Table of defect formation energy and density of states near the Fermi level, calculated with PBE in VASP, covering 9 point defects in crystals that contain tungsten.

| crystal | crystal structure | defect | defect formation energy (eV) | DOS within 0.4 eV of the Fermi level (states/eV per atom) |
|---|---|---|---|---|
| W3Si4Ge2 | Fmm2 | Ge-on-Si antisite (next to 5 Si and 5 W), cell of 27 atoms | 0.665 | 0.2 |
| Ir3WO8 | Immm | O vacancy (site 3 of 3), cell of 23 atoms | 3.935 | 0.5 |
| Ru3WO8 | P2/m | C interstitial, cell of 25 atoms | 3.392 | 0.5 |
| WMoN2 | P6_3/mmc | H interstitial, cell of 33 atoms | 1.833 | 0.4 |
| TaW2 | Fmmm | W-on-Ta antisite, −1.2% biaxial strain in the (001) plane, cell of 36 atoms | -0.053 | 0.5 |
| Ta2W | P4/mmm | W-on-Ta antisite (next to 8 Ta), cell of 24 atoms | -0.228 | 0.9 |
| TiWC | P3m1 | Ti vacancy, cell of 26 atoms | 5.018 | 0.5 |
| TiW2 | Cmmm | Ti vacancy, cell of 35 atoms | 3.427 | 1.0 |
| NbCrW2P2 | P4mm | Cr-on-Nb antisite, cell of 24 atoms | 0.937 | 0.6 |

The defect formation energy does not follow the density of states near the Fermi level in any obvious way across these crystals.